## Sheets that contain antimony and their calculated minimum direct gap, ionisation energy and electron affinity

We collect here the minimum direct gap, ionisation energy and electron affinity of 9 sheets that contain antimony. Each value was computed with HSE06 using VASP 6.6.1. The crystal structures were relaxed beforehand with PBE+D3(BJ).

```
crystal,form,minimum direct gap (eV),ionisation energy (eV),electron affinity (eV)
SbBr3,4 layers,2.94,7.064,4.133
SbI3,2 layers,2.72,6.493,3.812
Sb4Se3S3,single layer,1.27,5.885,4.815
Sb2S3,3 layers,0.73,5.767,5.037
BiSb3Te4Se2,single layer,1.36,5.263,4.195
Sb2Se3,3 layers,0.38,5.219,4.876
Sb2TeSeS,2 layers,0.81,5.103,4.448
BiSbTe3,3 layers,0.57,4.910,4.333
Sb2Te3,3 layers,0.43,4.735,4.310
```

The ionisation energy ranges from 4.735 eV for Sb2Te3 to 7.064 eV for SbBr3. The data show a tendency for the ionisation energy and the minimum direct gap to move together. A crystal with a higher ionisation energy mostly has a larger minimum direct gap. Sb2Se3 runs against this tendency when compared with BiSbTe3. Its ionisation energy is higher, with 5.219 eV as opposed to 4.910 eV. Its minimum direct gap, however, is smaller, with 0.38 eV as opposed to 0.57 eV. Averaged over the 4 crystals that contain tellurium, the ionisation energy is 5.003 eV. For the rest of the table the mean is 6.086 eV.